# Density of states near the Fermi level and formation energy in a set of crystals that contain lead

For 9 crystals that contain lead, the density of states near the Fermi level and formation energy were obtained from r2SCAN+rVV10 calculations carried out with the unnamed plane-wave code, and the results are collected in the following table.

```
crystal            DOS within 0.2 eV of the Fermi level (states/eV per atom)  formation energy (eV/atom)
InPbAsI2 (P-6m2)                                                       0.041                       −0.46
LaIr3Pb2 (P6/mmm)                                                      0.500                       −0.05
HgPbSe2 (P-6m2)                                                        0.143                       −0.19
SnPbTeO2 (I4mm)                                                        0.249                       −1.02
Si3SnPbC3 (P3m1)                                                       0.182                        0.38
SiGe4Sn2Pb (Pm)                                                        0.058                        0.16
TiPbTeO2 (I4mm)                                                        0.275                       −1.73
AgPbSBr (P4/nmm)                                                       0.143                       −0.29
SiPbBi2 (R3m)                                                          0.482                        0.36
```

Among the crystals in the table, Si3SnPbC3 has the highest formation energy, at 0.38 eV/atom, while TiPbTeO2 has the lowest, at −1.73 eV/atom. No clear relation between the formation energy and the density of states near the Fermi level appears in this table. Splitting the table into the 3 crystals that contain silicon and the remainder gives mean formation energies of 0.30 eV/atom and −0.62 eV/atom, respectively.